# Crystals that contain tin compared by minimum direct gap and mean nearest-neighbour distance

The values of minimum direct gap and mean nearest-neighbour distance in this table are calculated, not measured. They come from PBEsol runs in VASP 6.6.1 for 15 crystals that contain tin.

| crystal | structure | minimum direct gap (eV) | mean nearest-neighbour distance (Å) |
|---|---|---|---|
| K2SnI4BrCl | I4mm | 0.26 | 2.96 |
| SiGeSnPbO8 | Imm2 | 0.46 | 1.87 |
| GeSn2N4 | P2_1/m | 0.54 | 1.92 |
| ZrSn5N8 | F-43m | 0.75 | 2.12 |
| BaSn3Pb2O9 | P4/mmm | 1.60 | 2.21 |
| MgZnSn2O4 | Pm | 1.61 | 2.06 |
| MgZnSn2O6 | Cm | 1.63 | 2.00 |
| HfSnO3 | cubic perovskite | 1.70 | 2.22 |
| Hf2SnO6 | I4/mmm | 1.93 | 2.18 |
| ZrSnO4 | Cmmm | 2.12 | 2.08 |
| K2SnF4 | I4/mmm | 2.24 | 2.36 |
| ZrSn2Pb3O9 | Cmmm | 2.59 | 2.17 |
| CsRbSn2Pb2O7 | P3 | 2.87 | 2.16 |
| Sn2Bi2O7 | Fd-3m | 2.91 | 2.14 |
| Sn2P2O7 | P2_1/c | 3.25 | 1.64 |

Knowing the mean nearest-neighbour distance of a crystal in this table says little about its minimum direct gap.